## Summary of surface energy and mean nearest-neighbour distance for films with (110) faces

For 13 films with (110) faces, the surface energy and mean nearest-neighbour distance were calculated with PET-OMat-S, using UPET. The results are given in the table below.

<table>
<tr><th>crystal</th><th>crystal structure</th><th>film</th><th>surface energy (J/m²)</th><th>mean nearest-neighbour distance (Å)</th></tr>
<tr><td>PdBi2(110)</td><td>C2/m</td><td>8.2 Å</td><td>0.583</td><td>2.792</td></tr>
<tr><td>AlAs(110)</td><td>zinc blende</td><td>18.2 Å</td><td>0.711</td><td>2.468</td></tr>
<tr><td>CdO(110)</td><td>zinc blende</td><td>9.1 Å</td><td>0.718</td><td>2.173</td></tr>
<tr><td>Au(110)</td><td>bcc</td><td>11.5 Å</td><td>0.769</td><td>2.850</td></tr>
<tr><td>MnZn2Au(110)</td><td>P4/mmm</td><td>5.9 Å</td><td>1.077</td><td>2.689</td></tr>
<tr><td>AlCu(110)</td><td>P4/mmm</td><td>4.1 Å</td><td>1.194</td><td>2.606</td></tr>
<tr><td>Sc6As2S(110)</td><td>C2/m</td><td>10.6 Å</td><td>1.256</td><td>2.616</td></tr>
<tr><td>Al2Cu(110)</td><td>antifluorite</td><td>16.4 Å</td><td>1.270</td><td>2.495</td></tr>
<tr><td>MgZrInRu(110)</td><td>P4mm</td><td>9.3 Å</td><td>1.274</td><td>2.756</td></tr>
<tr><td>AlNiCuAg(110)</td><td>P4mm</td><td>8.2 Å</td><td>1.292</td><td>2.494</td></tr>
<tr><td>HfPd2(110)</td><td>I4/mmm</td><td>9.7 Å</td><td>1.438</td><td>2.737</td></tr>
<tr><td>Cu(110)</td><td>fcc</td><td>19.3 Å</td><td>1.701</td><td>2.525</td></tr>
<tr><td>TaNbN2(110)</td><td>Cmc2_1</td><td>12.3 Å</td><td>2.604</td><td>2.177</td></tr>
</table>

Knowing the mean nearest-neighbour distance of a crystal in this table says little about its surface energy. At the upper end of the surface energy values is TaNbN2(110), with 2.604 J/m². At the lower end is PdBi2(110), with 0.583 J/m². Two crystals with nearly equal mean nearest-neighbour distance are CdO(110) (2.173 Å) and TaNbN2(110) (2.177 Å). Their surface energy still differs clearly: 0.718 J/m² for CdO(110), 2.604 J/m² for TaNbN2(110).